Listed here are 19 films with (001) faces together with their electron affinity, minimum direct gap and ionisation energy, which were computed with PBEsol using VASP 6.6.1.

| crystal | crystal structure | film | electron affinity (eV) | minimum direct gap (eV) | ionisation energy (eV) |
|---|---|---|---|---|---|
| SrS(001) | rock salt | 17.9 Å | 2.292 | 2.3 | 4.575 |
| LaLuO3(001) | Pnma | 5.8 Å | 2.278 | 3.1 | 5.343 |
| SiO2(001) | – | 9 Å, O at the surface | 4.443 | 3.7 | 8.079 |
| ZrTiO4(001) | I4_1/a | 5.2 Å | 4.197 | 3.2 | 7.417 |
| MgF2(001) | rutile | 13.8 Å | 1.715 | 6.1 | 7.795 |
| SnF2(001) | P4_12_12 | 10.3 Å | 2.625 | 2.8 | 5.450 |
| WPbO4(001) | I4_1/a | 11.9 Å | 4.167 | 3.0 | 7.082 |
| PdPtSe4(001) | P2_1/c | 5.9 Å | 4.242 | 1.1 | 5.191 |
| TiCu4S4(001) | I-42m | 5.2 Å | 4.273 | 1.1 | 4.963 |
| TiO2(001) | C2/m | 12.5 Å | 4.456 | 2.8 | 6.970 |
| LiAlO2(001) | P4_12_12 | 7.8 Å | 2.564 | 3.8 | 6.319 |
| PbS(001) | rock salt | 12.0 Å | 3.309 | 1.1 | 4.417 |
| Sn(001) | diamond | 9.8 Å, H-capped | 4.179 | 0.6 | 4.778 |
| TaAlO4(001) | C2/m | 18.4 Å | 3.099 | 3.9 | 6.908 |
| TiGeO4(001) | P2_1/c | 7.4 Å | 4.779 | 1.9 | 6.646 |
| HfSe2(001) | P2_1/c | 6.5 Å | 4.894 | 1.2 | 6.032 |
| MgZn2O3(001) | Immm | 13.5 Å | 4.915 | 0.9 | 5.791 |
| Si(001) | Cmcm | 6.3 Å, H-capped | 3.863 | 0.7 | 4.492 |
| RbReO4(001) | I4_1/a | 6.5 Å | 3.141 | 4.3 | 7.446 |

The minimum direct gap is largest for MgF2(001), at 6.1 eV, and smallest for Sn(001), at 0.6 eV. The ionisation energy and the minimum direct gap tend to rise together: where the ionisation energy is higher, the minimum direct gap is mostly larger too. MgZn2O3(001) and SrS(001) go against this: MgZn2O3(001) has the higher ionisation energy of the two (5.791 eV against 4.575 eV), yet its minimum direct gap is smaller (0.9 eV against 2.3 eV).